# Calculated mean nearest-neighbour distance and band gap for films that contain gallium

For 17 films that contain gallium, the mean nearest-neighbour distance and band gap were calculated with PBE, using VASP, and are listed in the table.

```
crystal              crystal structure                     film  mean nearest-neighbour distance (Å)  band gap (eV)
Ti3Al2Ga(001)                        –  14 Å, Al at the surface                                 2.78            0.0
SrZrGaSb(010)                     Amm2                    4.2 Å                                 2.87            0.0
GaHg(001)                        P2_13                    5.7 Å                                 2.83            0.0
YGa2(11-20)                     P6/mmm                   12.7 Å                                 2.71            0.0
HfGa2Co3(110)                        –  12 Å, Hf at the surface                                 2.48            0.0
GaInSbP(11-20)                     R3m                    6.4 Å                                 2.54            0.2
GaSb(10-10)                   wurtzite                    7.6 Å                                 2.65            0.5
Al2Ga2BiSb2P(11-20)                  –    9 Å, P at the surface                                 2.55            0.6
Al2Ga2InAs5(11-20)                 R3m                    8.2 Å                                 2.49            1.1
Al2GaAsP2(010)                    Imm2                    7.9 Å                                 2.37            1.2
GaInAsP(11-20)                    P3m1                    8.3 Å                                 2.44            1.4
Al2GaAsN2(100)                    P2_1                   15.5 Å                                 2.00            1.6
ScGaN2(11-20)                     P3m1                    8.5 Å                                 1.96            1.8
Al2Ga2AsP3(11-20)                  R3m                    3.9 Å                                 2.32            2.0
AlGa2N3(010)                      Imm2                   19.1 Å                                 1.91            2.0
GaBiO3(001)                       C2/m                    6.9 Å                                 2.06            2.2
AlGaO3(10-11)                      R-3                    8.1 Å                                 1.82            2.6
```

On the whole, the mean nearest-neighbour distance and the band gap move in opposite directions: a larger mean nearest-neighbour distance mostly goes with a smaller band gap. Compare GaSb(10-10) with HfGa2Co3(110): the mean nearest-neighbour distance is 2.65 Å for GaSb(10-10) and 2.48 Å for HfGa2Co3(110), so GaSb(10-10) has the larger mean nearest-neighbour distance. Its band gap, however, is larger, 0.5 eV against 0.0 eV. The mean nearest-neighbour distance of HfGa2Co3(110), 2.48 Å, is close to the 2.49 Å of Al2Ga2InAs5(11-20). Their values of the band gap are well apart, 0.0 eV and 1.1 eV. On average, the band gap is 1.8 eV for the 3 crystals that contain nitrogen, and 0.8 eV for the rest.